**Electron affinity and minimum direct gap of films that contain phosphorus**

For 11 films that contain phosphorus we now have electron affinity and minimum direct gap, calculated at the PBEsol level in SIESTA. They are all in the table. Structures come from an earlier relaxation with PBE.

```
crystal           crystal structure                   film  electron affinity (eV)  minimum direct gap (eV)
Al5P3N2(11-20)                  R3m                  7.2 Å                   3.820                      1.6
Al5AsP3N(100)                     –  8 Å, N at the surface                   3.836                      1.4
AlIn4SbP4(010)                   Cm                  6.3 Å                   4.533                      0.8
HgSnPN(11-20)                  P3m1                  7.9 Å                   4.329                      0.9
In4P3N(11-20)                   R3m                  4.1 Å                   3.698                      1.7
Al3InSb2P2(010)                  Cm                  4.2 Å                   3.546                      1.8
Al4Ga2As3P3(100)                  –  8 Å, P at the surface                   4.108                      1.6
In5AsP4(100)                   Imm2                  6.4 Å                   4.427                      0.9
InBPN(11-20)                    R3m                 10.2 Å                   4.367                      0.3
MgSnP2(110)                   I-42d                  6.3 Å                   4.591                      0.6
GaInP2(11-20)                  P3m1                  8.1 Å                   3.706                      1.8
```

In most cases the crystal with the larger electron affinity has the smaller minimum direct gap. Not every pair follows it. For AlIn4SbP4(010) the electron affinity is 4.533 eV and for InBPN(11-20) it is 4.367 eV, but the minimum direct gap of AlIn4SbP4(010) (0.8 eV) is larger than that of InBPN(11-20) (0.3 eV).